Calculated lattice parameter c, mean nearest-neighbour distance and density of crystals of space group Pnma that contain phosphorus

For 11 crystals of space group Pnma that contain phosphorus, the lattice parameter c, mean nearest-neighbour distance and density were calculated with PBEsol using GPAW, and the results are collected in the following table.

```
crystal  c (Å)  mean nearest-neighbour distance (Å)  density (g/cm³)
MgCuP     7.06                                2.450             4.52
Ba5P4     8.37                                2.982             4.72
ZrP2      8.72                                2.579             5.23
CrP       5.90                                2.286             5.84
MoP       6.26                                2.447             7.43
NbMnP     7.04                                2.371             7.75
Co2P      6.55                                2.170             7.99
ZrRuP     7.28                                2.502             8.27
Rh2P      7.05                                2.291             9.97
TaFeP     6.89                                2.345            11.92
WP        6.22                                2.457            12.46
```

Crystals with a larger mean nearest-neighbour distance tend to have a larger lattice parameter c as well, although the relation is not strict. A case that does not fit is that of WP and Rh2P. The mean nearest-neighbour distance is 2.457 Å for WP and 2.291 Å for Rh2P, and the lattice parameter c is 6.22 Å and 7.05 Å, so the crystal with the larger mean nearest-neighbour distance here has the smaller lattice parameter c. Among the crystals in the table, ZrP2 has the largest lattice parameter c, at 8.72 Å, and CrP the smallest, at 5.90 Å. No simple trend appears in the series CrP 5.90 Å, MoP 6.26 Å, WP 6.22 Å. A single element moves down its group, yet the lattice parameter c goes up at some steps and down at others.